We calculate the maximum atomic spin moment, minimum optical phonon frequency and degree of spin polarisation near the Fermi level of 7 crystals that contain oxygen with PBEsol, using the unnamed plane-wave code, and collect the results in the table below.

| crystal | structure | max. spin moment of an atom (μB) | min. optical phonon at Γ (cm⁻¹) | degree of spin polarisation (%) |
|---|---|---|---|---|
| FeBO3 | R-3c | 3.74 | 196.1 | 23 |
| VAlO3 | cubic perovskite | 2.12 | -275.3 | 100 |
| Ba2SrRuO6 | R-3 | 1.06 | 50.5 | 90 |
| Sr2HfRuO6 | I4/m | 1.05 | -35.8 | 94 |
| Sr2RuSnO6 | I4/m | 1.05 | -66.2 | 100 |
| NiAuO2 | R-3m | 0.70 | 118.8 | 62 |
| Ca2VO4 | I4/mmm | 0.58 | 126.6 | 81 |

The minimum optical phonon frequency is highest for FeBO3, at 196.1 cm⁻¹, and lowest for VAlO3, at -275.3 cm⁻¹. The minimum optical phonon frequency and the degree of spin polarisation near the Fermi level mostly move in opposite directions: where the minimum optical phonon frequency is higher, the degree of spin polarisation near the Fermi level is usually lower. The tendency breaks for Ca2VO4 and NiAuO2. With 126.6 cm⁻¹ against 118.8 cm⁻¹, the minimum optical phonon frequency of Ca2VO4 is higher, yet its degree of spin polarisation near the Fermi level (81 %) is higher than that of NiAuO2 (62 %). A minus sign in front of a frequency marks it as imaginary. Imaginary frequencies show that this form of the structure is not stable.